We calculated the Drude plasma energy, phonon-limited resistivity at 300 K, volume per atom and electron–phonon coupling constant of 6 crystals that contain hydrogen at the PBEsol level with the unnamed plane-wave code. The values are listed in the table below.

```
crystal  structure  Drude plasma energy (eV)  resistivity from phonons at 300 K (μΩ cm)  volume per atom (Å³)  electron–phonon coupling λ
Na2PdH2     I4/mmm                       2.5                                       18.3                13.958                        0.14
Li2PdH2     I4/mmm                       3.4                                       10.8                 9.569                        0.16
ZrH2        I4/mmm                       3.7                                       12.7                 8.927                        0.18
HfH2        I4/mmm                       4.0                                       11.8                 8.473                        0.20
ZrH       P4_2/mmc                       4.1                                       25.9                12.708                        0.38
NiH      rock salt                       5.8                                        4.2                 6.181                        0.20
```

There is a broad tendency for the phonon-limited resistivity at 300 K to increase with the volume per atom: entries with a larger volume per atom mostly show a higher phonon-limited resistivity at 300 K. The trend does not hold for Na2PdH2 and ZrH. The volume per atom is larger for Na2PdH2 (13.958 Å³) than for ZrH (12.708 Å³), but the phonon-limited resistivity at 300 K of Na2PdH2, 18.3 μΩ cm, is lower than the 25.9 μΩ cm of ZrH. The values of volume per atom span the interval between 6.181 Å³, for NiH, and 13.958 Å³, for Na2PdH2.